The table that follows gathers 7 sheets that contain tin together with their minimum direct gap, mean nearest-neighbour distance and ionisation energy. The values are not measured but calculated, with vdW-DF-cx as implemented in SIESTA.

```json
[
  {"crystal": "SnO", "form": "4 layers", "minimum direct gap (eV)": 1.7, "mean nearest-neighbour distance (Å)": 2.264, "ionisation energy (eV)": 4.09},
  {"crystal": "GeSnSb4Te8", "form": "single layer", "minimum direct gap (eV)": 0.8, "mean nearest-neighbour distance (Å)": 3.027, "ionisation energy (eV)": 4.75},
  {"crystal": "SnI2", "form": "single layer", "minimum direct gap (eV)": 2.6, "mean nearest-neighbour distance (Å)": 3.196, "ionisation energy (eV)": 5.70},
  {"crystal": "GeSnSe4", "form": "single layer", "minimum direct gap (eV)": 0.4, "mean nearest-neighbour distance (Å)": 2.645, "ionisation energy (eV)": 5.95},
  {"crystal": "PtSnS4", "form": "single layer", "minimum direct gap (eV)": 1.7, "mean nearest-neighbour distance (Å)": 2.443, "ionisation energy (eV)": 6.16},
  {"crystal": "HfSnS4", "form": "single layer", "minimum direct gap (eV)": 0.9, "mean nearest-neighbour distance (Å)": 2.562, "ionisation energy (eV)": 6.48},
  {"crystal": "ZrSn2S6", "form": "single layer", "minimum direct gap (eV)": 1.3, "mean nearest-neighbour distance (Å)": 2.585, "ionisation energy (eV)": 6.66}
]
```

I can see no clear relation between mean nearest-neighbour distance and minimum direct gap in this table. The mean nearest-neighbour distance ranges from 2.264 Å for SnO to 3.196 Å for SnI2.